We ran PBEsol calculations in VASP for 7 crystals of space group Pmmm that contain oxygen, and the table shows the resulting minimum optical phonon frequency, maximum zone-centre phonon frequency without LO shift, density and formation energy.

```
crystal,min. optical phonon at Γ (cm⁻¹),"max. phonon at Γ, no LO shift (cm⁻¹)",density (g/cm³),formation energy (eV/atom)
MgHg3O4,-50,452.98,10.8,-0.8037
MgCd3O4,76,477.66,7.2,-1.4565
HfGeSn2O8,72,820.60,7.3,-2.1873
GeSnO4,90,830.03,6.5,-1.6984
Zr2SiSnO8,-117,841.23,5.5,-2.7230
HfSi2GeO8,91,928.50,6.3,-2.5920
TaSbO5,-111,981.96,6.6,-2.0850
```

- At the upper end of the density range is MgHg3O4, with 10.8 g/cm³. At the lower end is Zr2SiSnO8, with 5.5 g/cm³.
- There is a general trend in the table for the density to be higher where the formation energy is higher.
- The trend does not hold for GeSnO4 and HfGeSn2O8. GeSnO4 has a higher formation energy than HfGeSn2O8 (-1.6984 eV/atom and -2.1873 eV/atom). Its density of 6.5 g/cm³ is still lower than the 7.3 g/cm³ of HfGeSn2O8.

The phonon frequencies are listed below. Any negative number here marks an imaginary frequency, which shows that the structure is unstable in this form.